What follows is a table of density and band gap for 12 crystals that contain selenium, computed with PBEsol in VASP.

| crystal | density (g/cm³) | band gap (eV) |
|---|---|---|
| ScTlSeS (P2_1/m) | 6.329 | 0.47 |
| BaSrSn2Se6 (Imm2) | 5.460 | 0.00 |
| MgZn2Se3 (Imm2) | 4.587 | 1.61 |
| ZnIn2Se4 (I-42m) | 5.440 | 0.80 |
| ZnIn3Se3S (Pm-3m) | 6.329 | 0.00 |
| GaCuSiSe4 (I-4) | 5.005 | 1.43 |
| Co5CuSe8 (F-43m) | 7.066 | 0.00 |
| MgCu2GeSe4 (I-4) | 5.020 | 0.15 |
| Mg3HgSe2S2 (Amm2) | 4.124 | 1.31 |
| Cd2HgTe2Se (Imm2) | 6.497 | 0.00 |
| Hg3TeSe2 (P3m1) | 7.954 | 0.00 |
| Zn6Cd2TeSeS6 (Pm) | 4.788 | 0.55 |

The 3 crystals that contain magnesium have a mean band gap of 1.02 eV, the others one of 0.36 eV. Mostly, the crystals with a larger band gap show a lower density. ScTlSeS goes against this: its band gap is larger than that of BaSrSn2Se6 (0.47 eV against 0.00 eV), yet its density is higher, 6.329 g/cm³ against 5.460 g/cm³.